## Crystals of space group Fm-3m, calculated effective electron mass and formation energy

Calculated values (PBEsol, GPAW 26.7.0) of the effective electron mass and formation energy are tabulated for 14 crystals of space group Fm-3m.

| crystal | electron mass (mₑ) | formation energy (eV/atom) |
|---|---|---|
| Cs2CdHgCl6 | 0.2 | -1.4114 |
| KYSn2O6 | 0.2 | -1.9810 |
| K2LuCuI6 | 0.2 | -1.2475 |
| GeAsO3 | 0.2 | -0.7736 |
| Mg2ZrSnO6 | 0.3 | -2.1019 |
| TaPb2BiO6 | 0.3 | -1.6297 |
| Ba2HfPbO6 | 0.3 | -2.5946 |
| RbKMn2F6 | 0.5 | -2.4623 |
| RbLi2BiI6 | 0.5 | -0.7901 |
| Na3ScF6 | 0.6 | -3.1477 |
| Na3TlF6 | 0.6 | -2.2527 |
| LuYF6 | 0.6 | -4.0479 |
| Ca6HfO8 | 0.7 | -3.1494 |
| Ca6TiO8 | 1.3 | -3.0852 |

A larger effective electron mass tends to go with a lower formation energy, though not in every case. RbLi2BiI6 and KYSn2O6 run against this. RbLi2BiI6 has the larger effective electron mass (0.5 mₑ against 0.2 mₑ), but its formation energy, -0.7901 eV/atom, is higher than the -1.9810 eV/atom of KYSn2O6. The formation energy of GeAsO3, -0.7736 eV/atom, is the highest formation energy in the table. At the other end stands LuYF6 with -4.0479 eV/atom. The 4 crystals that contain fluorine have a mean formation energy of -2.9777 eV/atom, the others one of -1.8764 eV/atom. Calculations of this kind do not show whether all of these crystals can be made. Some of them exist only on paper.